Here we compare 8 crystals that contain titanium. For each one the table gives the band gap and mean nearest-neighbour distance. The values come from PBE+SOC calculations in the unnamed code.

| crystal | structure | band gap (eV) | mean nearest-neighbour distance (Å) |
|---|---|---|---|
| TiGe | I-4m2 | 0.000 | 2.5705 |
| ZrHf2TiO8 | C222 | 2.952 | 2.0206 |
| TiPtSi | half-Heusler | 0.746 | 2.5526 |
| TiC | rock salt | 0.000 | 2.1663 |
| TiPdSi | half-Heusler | 0.735 | 2.5438 |
| TiNiSi | half-Heusler | 0.761 | 2.4152 |
| Zr3TiO8 | I-42m | 3.406 | 1.9885 |
| TiSiC2 | P6_3mc | 1.014 | 1.9252 |

As a rule, a larger band gap comes with a smaller mean nearest-neighbour distance. The rule is a tendency, not a law. TiC has a band gap of 0.000 eV and a mean nearest-neighbour distance of 2.1663 Å. TiPtSi has a larger band gap, 0.746 eV. Its mean nearest-neighbour distance, 2.5526 Å, is nonetheless larger. This pair goes against the trend. Follow one element down its group: TiNiSi 2.4152 Å, TiPdSi 2.5438 Å, TiPtSi 2.5526 Å. The mean nearest-neighbour distance rises at each step. TiGe has the largest mean nearest-neighbour distance in the table, at 2.5705 Å. TiSiC2 has the smallest, at 1.9252 Å.